**Data brief: bulk modulus, longitudinal speed of sound, volume per atom and transverse speed of sound of crystals that contain zinc**

Using PET-MAD-S 1.6 in UPET 0.3.1, the bulk modulus, longitudinal speed of sound, volume per atom and transverse speed of sound were calculated for 18 crystals that contain zinc, and the results are tabulated below.

| crystal | bulk modulus (GPa) | longitudinal speed of sound (km/s) | volume per atom (Å³) | transverse speed of sound (km/s) |
|---|---|---|---|---|
| K2ZnCdBi2 (P-6m2) | 22 | 2.823 | 34.696 | 1.7 |
| Zn2Cd3HgTe6 (P1) | 41 | 3.227 | 32.824 | 1.6 |
| ZnHgTeSe (Pmm2) | 48 | 3.232 | 28.843 | 1.6 |
| ZnHg3Se2S2 (Pm) | 53 | 3.248 | 26.073 | 1.5 |
| Zn3HgTe3Se (Cm) | 47 | 3.472 | 28.694 | 1.8 |
| Zn3HgTe2Se2 (Cm) | 49 | 3.534 | 27.218 | 1.8 |
| Zn4AlGaAg2Se8 (Amm2) | 58 | 4.081 | 23.698 | 2.1 |
| MgZnPbS3 (P3m1) | 75 | 4.153 | 19.936 | 1.6 |
| Zn3Cd5SeS7 (R3m) | 62 | 4.350 | 23.523 | 2.1 |
| Zn3Cd2SeS4 (Cm) | 66 | 4.597 | 22.333 | 2.3 |
| Ba2ZnWS6 (Fm-3m) | 74 | 4.654 | 22.668 | 2.4 |
| ZnCdSi2As4 (I-4) | 66 | 4.923 | 22.727 | 2.8 |
| ZrZn3 (Cu3Au type) | 103 | 4.934 | 16.393 | 2.8 |
| Zn3CuSiSn3P8 (C2) | 72 | 5.353 | 21.331 | 3.0 |
| ZnS2 (Pa-3) | 81 | 5.696 | 17.470 | 3.1 |
| ZnO (P4_2/mnm) | 138 | 5.782 | 12.307 | 2.5 |
| ZnBeGeSnP4 (Aem2) | 74 | 5.810 | 20.081 | 3.4 |
| Zn4WO7 (F-43m) | 154 | 5.812 | 12.932 | 2.4 |

K2ZnCdBi2 has the largest volume per atom (34.696 Å³), while ZnO has the smallest volume per atom (12.307 Å³). On the whole, the volume per atom falls as the bulk modulus rises.

Compare Ba2ZnWS6 with Zn3CuSiSn3P8: the bulk modulus is 74 GPa against 72 GPa, so higher for Ba2ZnWS6, while the volume per atom of Ba2ZnWS6 is larger, 22.668 Å³ against 21.331 Å³. Crystals that contain tellurium (4 in the table) average 29.395 Å³ in volume per atom, and the rest 21.155 Å³. Not all of these crystals need be makeable, as calculations of this kind do not show that, and some exist only on paper.